Minimum optical phonon frequency, mean nearest-neighbour distance and Young's modulus for crystals that contain gallium

The minimum optical phonon frequency, mean nearest-neighbour distance and Young's modulus given below for 8 crystals that contain gallium were obtained from PET-MAD-S 1.6+D3(BJ) calculations performed with UPET.

<table>
<tr><th>crystal</th><th>min. optical phonon at Γ (cm⁻¹)</th><th>mean nearest-neighbour distance (Å)</th><th>Young's modulus (GPa)</th></tr>
<tr><td>AlGa3P2N2 (Cm)</td><td>112.03</td><td>2.04</td><td>179.3</td></tr>
<tr><td>Li2GaInS4 (I-42m)</td><td>91.94</td><td>2.33</td><td>57.5</td></tr>
<tr><td>Al4GaAs5 (Cm)</td><td>77.31</td><td>2.44</td><td>100.9</td></tr>
<tr><td>Ga2In3Sb5 (Cm)</td><td>41.72</td><td>2.71</td><td>60.8</td></tr>
<tr><td>Ga3In3Te2Se4 (Cm)</td><td>40.61</td><td>2.55</td><td>40.9</td></tr>
<tr><td>Ga2InSb3 (P3m1)</td><td>24.92</td><td>2.68</td><td>66.2</td></tr>
<tr><td>GaInS2 (P3m1)</td><td>22.94</td><td>2.43</td><td>51.0</td></tr>
<tr><td>Ga2Te2ICl (P2/m)</td><td>12.83</td><td>2.45</td><td>21.6</td></tr>
</table>

AlGa3P2N2 shows the highest Young's modulus of all entries, 179.3 GPa. At the other end of the range lies Ga2Te2ICl, with 21.6 GPa. As a rule, though not in every case, the Young's modulus is higher for crystals whose minimum optical phonon frequency is higher. A comparison of Li2GaInS4 and Ga2InSb3 runs against this tendency. Li2GaInS4 has the higher minimum optical phonon frequency of the two (91.94 cm⁻¹ against 24.92 cm⁻¹), while its Young's modulus (57.5 GPa) is lower than that of Ga2InSb3 (66.2 GPa).